Point defects in crystals that contain oxygen: distance to the site's neighbours, gap between filled and empty levels and change in volume per atom

In this table, 11 point defects in crystals that contain oxygen appear with their distance to the site's neighbours, gap between filled and empty levels and change in volume per atom. None of the numbers were measured. All were calculated with PBEsol in CP2K 2026.2.

| crystal | crystal structure | defect | mean distance to neighbours (Å) | gap between filled and empty levels (eV) | change in volume (%) |
|---|---|---|---|---|---|
| Ga2O3 | R-3c | 12.5% Zr | 2.124 | 0.0 | 6.66 |
| SrBi2O6 | P-31m | P-doped, cell of 27 atoms | 2.191 | 0.0 | 5.60 |
| TiO2 | I4_1/amd | Lu-doped, cell of 30 atoms | 2.141 | 0.0 | 3.57 |
| Si3SnO8 | Immm | 8.33% Ga | 1.966 | 0.0 | 1.73 |
| SnSiO4 | P2_1 | 6.25% F | 1.986 | 0.0 | 2.81 |
| WO3 | P4/nmm | 12.5% Ti | 1.905 | 0.0 | 0.31 |
| BaCu2O2 | I4_1/amd | 12.5% H | 1.673 | 0.0 | 0.30 |
| HfTi3O8 | Cm | 12.5% N | 1.924 | 0.3 | 1.73 |
| BaBiO3 | C2/m | 25% As | 1.919 | 0.6 | -6.31 |
| Ta2O5 | Cmmm | 8.33% Bi | 2.098 | 1.2 | 1.86 |
| CaLi2SiO4 | I-42m | Ge-doped, cell of 32 atoms | 1.778 | 4.8 | 1.66 |

At the top end of the change in volume per atom range stands Ga2O3 with 12.5% Zr with 6.66 %. The bottom end is BaBiO3 with 25% As with -6.31 %. Sorting by distance to the site's neighbours brings out a trend: the change in volume per atom is mostly larger where the distance to the site's neighbours is larger, even if not in every case.

One exception is BaBiO3 with 25% As: its distance to the site's neighbours is larger than that of Ge-doped CaLi2SiO4 (1.919 Å against 1.778 Å), yet its change in volume per atom is smaller, at -6.31 % against 1.66 %. For HfTi3O8 with 12.5% N the distance to the site's neighbours is 1.924 Å, for BaBiO3 with 25% As it is 1.919 Å, almost the same. The change in volume per atom differs clearly, with 1.73 % for HfTi3O8 with 12.5% N and -6.31 % for BaBiO3 with 25% As.